## Calculated lattice parameter a, Young's modulus and elastic constant C44 for crystals of space group Im-3m that contain cobalt

The table lists lattice parameter a, Young's modulus and elastic constant C44 for 9 crystals of space group Im-3m that contain cobalt, calculated with PET-OMat-S in UPET 0.3.1.

```
crystal   a (Å)  Young's modulus (GPa)  C44 (GPa)
Hf4Co3Ni  6.315                    124      49.57
Ti4Co3Ni  5.969                    106      57.19
HfAl3Co4  5.880                    175     103.97
Fe4Co3Pt  5.817                    120     117.11
TiAl3Co4  5.768                    185     112.71
Mn3Co5    5.707                    213     107.50
Fe4Co3Ni  5.684                    121     117.28
Mn7Co     5.679                     93     109.31
MnFe4Co3  5.661                    232     119.22
```

The elastic constant C44 and the lattice parameter a tend to move in opposite directions: a higher elastic constant C44 usually comes with a smaller lattice parameter a. The tendency does not hold for Fe4Co3Pt and Mn3Co5. The elastic constant C44 of Fe4Co3Pt is higher, at 117.11 GPa against 107.50 GPa, but its lattice parameter a is larger: 5.817 Å against 5.707 Å.

The lattice parameter a ranges from 5.661 Å for MnFe4Co3 up to 6.315 Å for Hf4Co3Ni. The 3 crystals that contain nickel have a mean lattice parameter a of 5.989 Å. The others average 5.752 Å.